This table covers 8 point defects in crystals that contain oxygen. The columns give maximum gap near the Fermi level, maximum atomic orbital moment and maximum atomic spin moment, calculated with PBEsol+SOC in VASP. The crystal structures were relaxed beforehand with r2SCAN, a different method.

| crystal | crystal structure | defect | max. gap near the Fermi level (eV) | max. orbital moment of an atom (μB) | max. spin moment of an atom (μB) |
|---|---|---|---|---|---|
| ZrO2 | Pca2_1 | 25% Ca | 3.3 | 0.005 | 0.498 |
| Li2O | antifluorite | As-doped, cell of 48 atoms | 2.8 | 0.169 | 0.313 |
| Ta2O5 | Pmmn | 25% Al | 1.1 | 0.003 | 0.841 |
| YAlO3 | Pnma | 4.17% P | 3.3 | 0.004 | 0.298 |
| ZnSiO3 | R-3 | Au-doped, cell of 40 atoms | 1.8 | 0.214 | 0.482 |
| SrTiO3 | I4/mcm | Mn-doped, cell of 40 atoms | 1.4 | 0.023 | 2.592 |
| GeO2 | P4_12_12 | In-doped, cell of 24 atoms | 2.4 | 0.003 | 0.392 |
| Mg4NiO5 | C2/m | Ga-doped, cell of 50 atoms | 1.0 | 0.138 | 1.422 |

The maximum atomic spin moment is largest for Mn-doped SrTiO3 (2.592 μB) and smallest for YAlO3 with 4.17% P (0.298 μB). Where the maximum gap near the Fermi level is larger, the maximum atomic spin moment is mostly smaller. ZrO2 with 25% Ca and In-doped GeO2 break the trend. The maximum gap near the Fermi level is larger for ZrO2 with 25% Ca (3.3 eV) than for In-doped GeO2 (2.4 eV). The maximum atomic spin moment is larger for ZrO2 with 25% Ca (0.498 μB) than for In-doped GeO2 (0.392 μB).